The volume per atom and density of crystals that contain tin

For 8 crystals that contain tin, the volume per atom and density were calculated with PBE+D3(BJ) using VASP, and the results are collected in the following table. The mean atomic mass listed in the table is obtained from the formula, not from the calculations.

| crystal | structure | mean atomic mass (u) | volume per atom (Å³) | density (g/cm³) |
|---|---|---|---|---|
| ReSnS4 | P2_1/m | 72.2 | 19.97 | 6.002 |
| Ti2Sn3Se5S5 | P3m1 | 67.1 | 22.39 | 4.979 |
| MgSn7O8 | I4mm | 61.5 | 17.43 | 5.855 |
| GeSn2O2 | I-4m2 | 68.4 | 19.71 | 5.762 |
| BaSnTeO2 | P4/mmm | 83.1 | 22.35 | 6.175 |
| ZrTiSn2S8 | P2/m | 52.7 | 21.37 | 4.098 |
| Cu2SnP2Cl2 | Fmm2 | 54.1 | 20.58 | 4.364 |
| ReMoSn2S8 | P3m1 | 64.7 | 19.58 | 5.484 |

At 6.175 g/cm³, the density of BaSnTeO2 is highest among these crystals, and at 4.098 g/cm³, that of ZrTiSn2S8 is lowest. Sorting the crystals by density reveals a general tendency for the mean atomic mass to be higher where the density is higher. The trend does not hold for every pair. For MgSn7O8 the density is 5.855 g/cm³, higher than the 4.979 g/cm³ of Ti2Sn3Se5S5, but the mean atomic mass of MgSn7O8 is 61.5 u, which is lower than the 67.1 u found for Ti2Sn3Se5S5. The lower density of Ti2Sn3Se5S5 compared with MgSn7O8 comes from the larger room its atoms take up, with a volume per atom of 22.39 Å³ against 17.43 Å³. This outweighs the higher mean atomic mass of Ti2Sn3Se5S5, since density is mean atomic mass divided by volume per atom. For the 3 crystals that contain oxygen, the density averages 5.931 g/cm³. The remaining entries average 4.985 g/cm³.